### Crystals of space group R-3m: basal-plane phonon-limited hole mobility at 300 K, minimum direct gap and phonon-limited electron mobility at 300 K

Calculations with r2SCAN+D3(BJ) in VASP gave basal-plane phonon-limited hole mobility at 300 K, minimum direct gap and phonon-limited electron mobility at 300 K for 6 crystals of space group R-3m. The results are listed below. The mobility also draws on other calculations: HSE06 bands from VASP, and GGA electron–phonon couplings from Quantum ESPRESSO. The mean atomic mass is not a calculated result. It follows from the formula.

| crystal | basal-plane phonon-limited hole mobility at 300 K (cm²/(V s)) | minimum direct gap (eV) | mean atomic mass (u) | electron mobility at 300 K (cm²/(V s)) |
|---|---|---|---|---|
| BS | 91.20 | 3.396 | 21.44 | 157.29 |
| BSe | 181.61 | 3.270 | 44.89 | 467.44 |
| BeTe | 761.91 | 3.137 | 68.31 | 147.50 |
| MgTe | 38.44 | 2.809 | 75.95 | 104.44 |
| GaS | 20.47 | 2.091 | 50.89 | 76.61 |
| ZnTe | 85.66 | 1.224 | 96.49 | 338.94 |

BS has the largest minimum direct gap in the table, 3.396 eV. The smallest minimum direct gap belongs to ZnTe, with 1.224 eV. Where the mean atomic mass is higher, the minimum direct gap is mostly smaller. BeTe does not follow this. Its mean atomic mass is higher than that of GaS, 68.31 u against 50.89 u. Yet its minimum direct gap is larger: 3.137 eV against 2.091 eV.